Table of density of states near the Fermi level and formation energy for crystals that contain hafnium

Below are the density of states near the Fermi level and formation energy of 13 crystals that contain hafnium. All values come from PBEsol calculations run in GPAW 26.7.0.

```
crystal               DOS within 0.2 eV of the Fermi level (states/eV per atom)  formation energy (eV/atom)
HfAg3 (Cu3Au type)                                                          1.2                        0.19
HfCu (WC type)                                                              0.9                        0.18
HfRh3 (Cu3Au type)                                                          0.9                       -0.74
Hf2Co (antifluorite)                                                        0.8                       -0.08
Li2HfTa (Pmm2)                                                              0.6                        0.38
ZrHfPt4 (F-43m)                                                             0.6                       -0.81
HfTiGe2 (Pmma)                                                              0.5                       -0.52
Hf3Pd5 (P4/mmm)                                                             0.5                       -0.79
Hf3MoN2 (Amm2)                                                              0.5                       -1.12
HfPt2Si (P2_1/m)                                                            0.4                       -0.84
Zr3HfN4 (I4/mmm)                                                            0.3                       -1.95
ZrHfSiGe (P2_1/m)                                                           0.3                       -0.89
HfGeTe (P4/nmm)                                                             0.2                       -0.75
```

The density of states near the Fermi level and the formation energy tend to rise together: a higher density of states near the Fermi level usually goes with a higher formation energy. Hf3MoN2 and HfGeTe go against this tendency. The density of states near the Fermi level of Hf3MoN2 is higher (0.5 states/eV per atom against 0.2 states/eV per atom), yet its formation energy is lower: -1.12 eV/atom against -0.75 eV/atom. Of all entries, HfAg3 has the highest density of states near the Fermi level (1.2 states/eV per atom) and HfGeTe the lowest (0.2 states/eV per atom). The 3 crystals that contain germanium have a mean density of states near the Fermi level of 0.3 states/eV per atom, the others one of 0.7 states/eV per atom.